For 9 gallium-doped crystals that contain oxygen, the maximum gap near the Fermi level, substitution energy, distance to the site's neighbours and maximum atomic spin moment were calculated with r2SCAN+rVV10, using the unnamed plane-wave code, and the results are collected in the following table.

| crystal | crystal structure | defect | max. gap near the Fermi level (eV) | substitution energy (eV) | mean distance to neighbours (Å) | max. spin moment of an atom (μB) |
|---|---|---|---|---|---|---|
| ZrSiO4 | I4_1/amd | Ga-doped, cell of 36 atoms | 5.06 | 6.37 | 1.7899 | 0.094 |
| Ca2SnO4 | Pbam | Ga-doped, cell of 56 atoms | 3.45 | 2.42 | 2.0560 | 0.129 |
| Sr2SnO4 | Cmce | Ga-doped, cell of 28 atoms | 3.73 | 1.64 | 1.9813 | 0.216 |
| Ti3Pb2O8 | C2/m | Ga-doped, cell of 26 atoms | 1.99 | 0.54 | 1.8434 | 0.359 |
| In2Si2O7 | C2/m | Ga-doped, cell of 44 atoms | 2.85 | 5.96 | 1.8202 | 0.374 |
| YScSi2O7 | C2 | Ga-doped, cell of 33 atoms | 4.80 | 5.93 | 1.8187 | 0.608 |
| NiMoO4 | P2/c | Ga-doped, cell of 24 atoms | 1.19 | -1.32 | 1.9821 | 1.591 |
| TiNiO3 | R-3 | Ga-doped, cell of 40 atoms | 1.99 | -0.74 | 2.0007 | 1.592 |
| BiFeO3 | R3c | Ga-doped, cell of 40 atoms | 1.84 | -0.79 | 2.0016 | 3.904 |

In general, the substitution energy increases with the maximum gap near the Fermi level, although the correspondence is not strict. Ga-doped Sr2SnO4 departs from this trend. Its maximum gap near the Fermi level is larger than that of Ga-doped In2Si2O7 (3.73 eV against 2.85 eV), yet its substitution energy is lower (1.64 eV against 5.96 eV).